Here we collect the density and mean nearest-neighbour distance of 12 crystals that contain oxygen. Every value was calculated with SevenNet-l3i5, using SevenNet 0.13.0.

```
crystal     structure  density (g/cm³)  mean nearest-neighbour distance (Å)
TaVO5            I4mm              4.2                                1.832
HfTi2GeO8          Pm              3.7                                1.854
Mg2SeSO2          R3m              3.4                                1.953
Zr2HfTiO8       P-42m              6.7                                1.998
Zn2SnO3        I4/mmm              6.5                                2.140
Ba3HfTi2O9       Amm2              6.6                                2.142
ScBiO3            R32              7.0                                2.190
ZrHfO4           R-3m              8.3                                2.202
ZnCdO2           R-3m              7.3                                2.242
GdInO3           P3m1              7.7                                2.254
CaIrS2O          Cmcm              6.1                                2.282
ThTeO          P4/nmm              9.4                                2.723
```

The density and the mean nearest-neighbour distance mostly go up together in this table: a higher density usually comes with a larger mean nearest-neighbour distance. Not all crystals follow this pattern. The density is higher for ScBiO3 (7.0 g/cm³) than for CaIrS2O (6.1 g/cm³), whereas the mean nearest-neighbour distance of ScBiO3 (2.190 Å) is smaller than that of CaIrS2O (2.282 Å). TaVO5 and Mg2SeSO2 also go against the trend: TaVO5 has the higher density (4.2 g/cm³ against 3.4 g/cm³), yet its mean nearest-neighbour distance of 1.832 Å is smaller than the 1.953 Å of Mg2SeSO2.